# Table of maximum zone-centre phonon frequency without LO shift, Poisson's ratio and longitudinal speed of sound for crystals that contain sodium

All entries in the table come from PET-OMAD-S calculations in UPET and give the maximum zone-centre phonon frequency without LO shift, Poisson's ratio and longitudinal speed of sound of 11 crystals that contain sodium.

| crystal | max. phonon at Γ, no LO shift (cm⁻¹) | Poisson's ratio | longitudinal speed of sound (km/s) |
|---|---|---|---|
| Na2LiCo3O6 (C2/m) | 598.66 | 0.2268 | 7.279 |
| NaZnP (P4/nmm) | 295.87 | 0.2541 | 4.776 |
| NaSrP (half-Heusler) | 197.81 | 0.3023 | 4.095 |
| NaScPd2 (P4/mmm) | 245.03 | 0.3060 | 3.494 |
| NaAgCl2 (P4/mmm) | 215.70 | 0.3541 | 3.866 |
| Na6CdBr8 (Fm-3m) | 199.05 | 0.2493 | 2.934 |
| NaPt4Sb2 (R-3m) | 202.93 | 0.3860 | 2.600 |
| NaAlGe (half-Heusler) | 253.69 | 0.2740 | 5.348 |
| NaSnAs (P6_3mc) | 217.66 | 0.2595 | 3.314 |
| NaSnN (P6_3mc) | 532.79 | 0.2101 | 4.720 |
| Na4TlBrCl4 (R-3m) | 226.05 | 0.2643 | 3.368 |

Crystals with a higher maximum zone-centre phonon frequency without LO shift tend to have a higher longitudinal speed of sound as well. NaSnAs runs against this trend: its maximum zone-centre phonon frequency without LO shift is higher than that of NaSrP (217.66 cm⁻¹ against 197.81 cm⁻¹), yet its longitudinal speed of sound is lower (3.314 km/s against 4.095 km/s). Of all entries, Na2LiCo3O6 has the highest maximum zone-centre phonon frequency without LO shift, at 598.66 cm⁻¹, and NaSrP the lowest maximum zone-centre phonon frequency without LO shift, at 197.81 cm⁻¹.